Below are calculated density and mean nearest-neighbour distance for 16 crystals that contain phosphorus. The values come from PBE calculations run in Quantum ESPRESSO.

```
crystal      structure  density (g/cm³)  mean nearest-neighbour distance (Å)
Ca2SnPCl3       P4/mmm            2.906                               2.8629
MgSiP2          Pna2_1            2.227                               2.3266
In2SbP            R-3m            6.347                               2.8537
GaMo6P            Pm-3            9.485                               2.5070
Al2AsP              Pm            2.994                               2.4139
Al5GaP6           Pmm2            2.588                               2.3833
Ga4As3P           P3m1            4.829                               2.4466
La2PN           P4/mmm            5.682                               2.8640
BaNi2AsP          Cmme            6.131                               2.4977
InPN2             P3m1            5.181                               1.9324
Y4P2S3           P-43m            3.204                               2.6773
Ba2SbPO6         Fm-3m            6.413                               2.0515
K3PSe2S2          Fmm2            2.525                               2.5211
AlGa3InP5         Imm2            3.828                               2.4085
RuP4               P-1            4.739                               2.2247
Al3GaSbAs2P       Amm2            3.864                               2.4646
```

The highest density belongs to GaMo6P and the lowest density to MgSiP2. No systematic dependence of the density on the mean nearest-neighbour distance is apparent.